Calculated data: effective electron mass and mean nearest-neighbour distance of 15 sheets that contain antimony. Method: rev-vdW-DF2. Program: VASP.

\begin{tabular}{lrrr}
\hline
crystal & form & electron mass (mₑ) & mean nearest-neighbour distance (Å) \\
\hline
Bi3SbTe6 & 2 layers & 0.1 & 3.08 \\
SnSb2Te4 & 2 layers & 0.1 & 3.08 \\
Sb4Se3S3 & 2 layers & 0.3 & 2.62 \\
BiSbS2I2 & single layer & 0.3 & 2.77 \\
Sb2S2O & 2 layers & 1.1 & 2.31 \\
GeSb2Te3Se & single layer & 0.1 & 2.93 \\
BiSb5Te7Se2 & 2 layers & 0.1 & 2.99 \\
GeSb2Te4 & single layer & 0.1 & 2.98 \\
Ge3Sb2O9 & single layer & 6.0 & 1.79 \\
GeSb2Te3S & single layer & 0.1 & 2.89 \\
Sb2Te2Se & 2 layers & 0.1 & 2.95 \\
Sb4Te4SeS & 2 layers & 0.1 & 2.91 \\
BiSb3Te6 & single layer & 0.1 & 3.04 \\
Bi2Sb2Te5S & 2 layers & 0.1 & 2.99 \\
Sb2Se3 & single layer & 0.1 & 2.73 \\
\hline
\end{tabular}

The mean nearest-neighbour distance mostly runs against the effective electron mass. A larger effective electron mass tends to mean a smaller mean nearest-neighbour distance. Compare BiSbS2I2 with Sb2Se3. BiSbS2I2 has the larger effective electron mass (0.3 mₑ against 0.1 mₑ), but its mean nearest-neighbour distance is larger (2.77 Å against 2.73 Å).